We calculated the formation energy and lattice parameter a of 6 crystals of space group Pc with PET-MAD-S 1.6+D3(BJ) in UPET 0.3.1, and the results are listed below. The mean atomic mass is fixed by the formula, so it is not a calculated result like the rest.

| crystal | formation energy (eV/atom) | mean atomic mass (u) | a (Å) |
|---|---|---|---|
| Mg2GeSnN4 | −0.684 | 37.00 | 5.3193 |
| Ga2CuAgTe3Se | −0.333 | 96.58 | 7.3727 |
| Sn2Se3S | −0.473 | 84.40 | 6.1212 |
| Mg2SiGeN4 | −1.134 | 25.67 | 5.0678 |
| Zn2SiGeN4 | −0.729 | 35.94 | 5.0904 |
| TaNbP2 | −1.104 | 83.95 | 4.6943 |

Looking down the lattice parameter a column, the largest value belongs to Ga2CuAgTe3Se (7.3727 Å) and the smallest to TaNbP2 (4.6943 Å). As a rule of thumb, the lattice parameter a tends to be larger where the formation energy is higher. There are exceptions. TaNbP2 goes against this: its formation energy is higher than that of Mg2SiGeN4 (−1.104 eV/atom against −1.134 eV/atom), yet its lattice parameter a is smaller (4.6943 Å against 5.0678 Å). Taking the 3 crystals that contain germanium on their own, their lattice parameter a averages 5.1592 Å. For the remaining crystals the mean is 6.0627 Å.

Keep in mind that these calculations say nothing about whether every crystal here can be made, and some are known only on paper.